### Band gaps for crystals that contain oxygen

We calculated the band gaps of 12 crystals that contain oxygen. The method was PBE, and the program was FLEUR MaX-R8.1. The results are in the table. We did not relax the structures here. That had been done earlier with r2SCAN. The mean atomic mass came from the formula alone, not from the calculations.

| crystal | structure | mean atomic mass (u) | band gap (eV) |
|---|---|---|---|
| InAuO | Cmme | 109.26 | 0.0 |
| Li2O3 | Pn-3m | 12.38 | 0.0 |
| PdO | P4_2/mmc | 61.21 | 0.0 |
| La2ScFeO6 | R-3 | 47.46 | 0.5 |
| AlBiO3 | cubic perovskite | 56.79 | 1.6 |
| CaTiO3 | cubic perovskite | 27.19 | 1.9 |
| Mg5ZnO6 | P-6m2 | 23.57 | 2.7 |
| Sr2SnO4 | I4/mmm | 51.14 | 2.9 |
| Mg6TeSeO12 | R-3 | 27.22 | 2.9 |
| ZrO2 | fluorite | 41.07 | 3.4 |
| ZrHfO4 | R-3m | 55.62 | 3.4 |
| LaLu2YO6 | Pm | 67.38 | 3.6 |

We looked for a link between mean atomic mass and band gap. The table showed none that was clear.